The table lists 9 crystals of four elements. For each, it gives the formation energy and mean nearest-neighbour distance. The values were calculated with r2SCAN in VASP.

```
crystal            formation energy (eV/atom)  mean nearest-neighbour distance (Å)
Zn2Pb6Se5S3 (Pm)                       -0.668                               2.6867
HfSn3Se4S4 (R-3m)                      -0.713                               2.6237
ZnPb3Se2S2 (Cm)                        -0.591                               2.5710
Mg4AsBrCl4 (Amm2)                      -1.631                               2.5050
Rb2NbSbO6 (Fm-3m)                      -2.225                               2.1786
TiTaWN3 (Pm)                           -1.242                               2.1616
ZrTiPb2O6 (Fm-3m)                      -2.642                               2.1543
ZnIn2SnO6 (P-6m2)                      -1.642                               2.0399
Li2TiWO6 (P4/mmm)                      -2.558                               1.9817
```

A larger mean nearest-neighbour distance generally went with a higher formation energy. This was a tendency, not a strict rule. An exception appeared with Zn2Pb6Se5S3. Its mean nearest-neighbour distance of 2.6867 Å exceeded the 2.5710 Å of ZnPb3Se2S2. Its formation energy of -0.668 eV/atom was nonetheless lower than that of ZnPb3Se2S2, which was -0.591 eV/atom.